The 9 films that contain molybdenum in the table are listed with their density of states near the Fermi level and work function. These were obtained from calculations with WC in GPAW. The crystal structures had been relaxed with PBE beforehand.

| crystal | crystal structure | film | DOS within 0.2 eV of the Fermi level (states/eV per atom) | work function (eV) |
|---|---|---|---|---|
| NbMo(100) | Cmmm | 8.1 Å | 1.137 | 3.8 |
| MoSiGe(110) | I4mm | 11.6 Å | 0.583 | 4.3 |
| W2MoSi5Ge(010) | Cm | 9.2 Å | 0.563 | 4.4 |
| MoSi2(001) | I4/mmm | 11.8 Å | 0.369 | 4.5 |
| WMoSi4(100) | C2/m | 15.8 Å | 0.318 | 4.5 |
| Ti4Ni3Mo2(111) | – | 10 Å, Mo at the surface | 1.466 | 4.6 |
| IrMo(100) | Pmma | 13.4 Å | 0.781 | 4.9 |
| W2MoSi4Ge2(010) | Imm2 | 19.6 Å | 0.398 | 4.9 |
| MoP2(010) | Cmc2_1 | 5.6 Å | 0.591 | 4.9 |

No clear connection between the work function and the density of states near the Fermi level can be seen here.